This table collects 7 crystals of four elements. Their elastic constant C33, elastic constant C12 and volume per atom were calculated with SevenNet at the SevenNet-l3i5 level.

```json
[
  {"crystal": "Ti2VCN2", "structure": "P3m1", "C33 (GPa)": 475.39, "C12 (GPa)": 196.84, "volume per atom (Å³)": 9.42},
  {"crystal": "HfTi2CN2", "structure": "P3m1", "C33 (GPa)": 439.59, "C12 (GPa)": 169.48, "volume per atom (Å³)": 10.61},
  {"crystal": "MgScHC", "structure": "P4/mmm", "C33 (GPa)": 257.97, "C12 (GPa)": 96.90, "volume per atom (Å³)": 11.50},
  {"crystal": "Al3InP2N2", "structure": "R3m", "C33 (GPa)": 185.78, "C12 (GPa)": 59.78, "volume per atom (Å³)": 16.24},
  {"crystal": "Al2Ga4As3N3", "structure": "P3m1", "C33 (GPa)": 145.12, "C12 (GPa)": 49.64, "volume per atom (Å³)": 16.89},
  {"crystal": "MgZn3Cu2O6", "structure": "R3", "C33 (GPa)": 135.81, "C12 (GPa)": 114.28, "volume per atom (Å³)": 12.20},
  {"crystal": "CaZrAu2Sn2", "structure": "R3m", "C33 (GPa)": 73.10, "C12 (GPa)": 63.64, "volume per atom (Å³)": 24.64}
]
```

Among the crystals in the table, CaZrAu2Sn2 has the largest volume per atom at 24.64 Å³, and Ti2VCN2 has the smallest at 9.42 Å³. As a rule of thumb for this set, the larger the volume per atom, the lower the elastic constant C33, with some exceptions.

One exception is Al3InP2N2. Its volume per atom is larger than that of MgZn3Cu2O6 (16.24 Å³ against 12.20 Å³), yet its elastic constant C33 is higher (185.78 GPa against 135.81 GPa). Of the crystals in the table, 3 contain carbon. Their mean volume per atom is 10.51 Å³, while the rest average 17.49 Å³.